### Volume per atom and density of crystals of space group P4/mmm

Here we list volume per atom and density for 10 crystals of space group P4/mmm. The calculations used r2SCAN and were run in VASP 6.6.1. The mean atomic mass is not a calculated result. It follows from the formula.

```
crystal  mean atomic mass (u)  volume per atom (Å³)  density (g/cm³)
B                       10.81                   8.9             2.03
Sr2TeS                  83.72                  33.0             4.22
Ge2TeS                  76.23                  23.4             5.40
Zn2SeS                  60.45                  17.5             5.73
GaCuSe2                 72.80                  18.3             6.62
InSb                   118.29                  28.9             6.79
TiPd                    77.14                  15.4             8.32
PbSe                   143.09                  26.8             8.86
AgAu                   152.42                  17.4            14.55
FePt                   125.46                  13.9            14.97
```

The table shows a trend. Where the mean atomic mass is higher, the density is mostly higher. Compare Sr2TeS and GaCuSe2. Sr2TeS has the higher mean atomic mass, 83.72 u against 72.80 u. But its density is lower, 4.22 g/cm³ against 6.62 g/cm³. The density of Sr2TeS is lower than that of GaCuSe2, even with heavier atoms. This comes from the space they take up. The volume per atom is 33.0 Å³ for Sr2TeS and 18.3 Å³ for GaCuSe2. FePt has the highest density in the table, 14.97 g/cm³. B has the lowest density, 2.03 g/cm³. Of the crystals listed, 3 contain sulfur. On average their density is 5.12 g/cm³. The other crystals average 8.88 g/cm³.